Overview of net spin moment per atom, band gap on the k-point mesh and formation energy in crystals of three elements

Calculated with PBE+U in VASP, the net spin moment per atom, band gap on the k-point mesh and formation energy of 17 crystals of three elements are collected in the table below. A gap below 0.1 eV counts as zero.

```
crystal             net moment per atom (μB)  gap on the k-point mesh (eV)  formation energy (eV/atom)
EuZnAs (P2_13)                          2.49                           0.0                       -0.62
Eu4Fe3B6 (R-3m)                         1.74                           0.0                       -0.08
Gd6AlCd22 (Fm-3m)                       1.55                           0.0                       -0.20
EuIr2B2 (Fddd)                          1.40                           0.0                       -0.64
Mn2InO4 (spinel)                        1.29                           0.0                       -1.96
SrV4O7 (C2/c)                           0.67                           1.3                       -2.56
NaMnF4 (P2_1/c)                         0.67                           2.2                       -2.92
MnCu3O3 (P4_2/mnm)                      0.56                           0.0                       -0.93
Cr2Ni2O7 (C2/m)                         0.55                           0.0                       -1.54
Co3BiF12 (Im-3m)                        0.25                           1.3                       -2.28
Cr2In2O7 (R-3m)                         0.09                           0.0                       -1.93
GdCo9Ge4 (I4/mcm)                       0.02                           0.0                       -0.25
Na5NiO4 (Pmn2_1)                        0.00                           2.0                       -1.43
CrFeF5 (P-1)                            0.00                           2.7                       -2.83
Ta2Mn4O9 (P-3c1)                        0.00                           3.0                       -2.68
EuGa2Te4 (Cccm)                         0.00                           0.3                       -0.97
MnPbF4 (I4_1/a)                         0.00                           4.3                       -2.80
```

Of all entries, Eu4Fe3B6 has the highest formation energy, at -0.08 eV/atom, and NaMnF4 the lowest, at -2.92 eV/atom. Band gap on the k-point mesh and formation energy tend to move in opposite directions here: a higher formation energy mostly comes with a smaller band gap on the k-point mesh. Compared with Mn2InO4, EuGa2Te4 has the higher formation energy (-0.97 eV/atom against -1.96 eV/atom), yet its band gap on the k-point mesh, at 0.3 eV against 0.0 eV, is larger. The 4 crystals that contain fluorine have a mean formation energy of -2.71 eV/atom, the others one of -1.21 eV/atom.